### The maximum atomic spin moment, gap between filled and empty levels and substitution energy of titanium-doped crystals that contain oxygen

The table lists 6 titanium-doped crystals that contain oxygen with their maximum atomic spin moment, gap between filled and empty levels and substitution energy. All values were calculated with PBE in the unnamed code.

| crystal | crystal structure | defect | max. spin moment of an atom (μB) | gap between filled and empty levels (eV) | substitution energy (eV) |
|---|---|---|---|---|---|
| Na3VO4 | I-42m | Ti-doped, cell of 32 atoms | 0.19 | 0.036 | 1.562 |
| V2MoO8 | – | Ti-doped, sheet, cell of 33 atoms | 0.29 | 0.137 | 0.662 |
| V2ZnO6 | C2 | Ti-doped, cell of 36 atoms | 0.30 | 0.066 | 0.580 |
| ScTaO4 | C2/c | Ti-doped, cell of 24 atoms | 0.68 | 0.204 | 2.445 |
| Sc2Si2O7 | C2/m | Ti-doped, cell of 55 atoms | 0.69 | 0.501 | 2.366 |
| Y2Si2O7 | C2/m | Ti-doped, cell of 44 atoms | 0.72 | 0.423 | 2.961 |

Ti-doped Y2Si2O7 has the highest substitution energy in the table, 2.961 eV. Ti-doped V2ZnO6 has the lowest, 0.580 eV. In general, a larger maximum atomic spin moment goes with a higher substitution energy. Ti-doped V2ZnO6 and Ti-doped Na3VO4 go against this. Ti-doped V2ZnO6 has a larger maximum atomic spin moment (0.30 μB against 0.19 μB), yet its substitution energy is lower (0.580 eV against 1.562 eV). The 3 crystals that contain vanadium have a mean substitution energy of 0.935 eV. The others have a mean of 2.591 eV.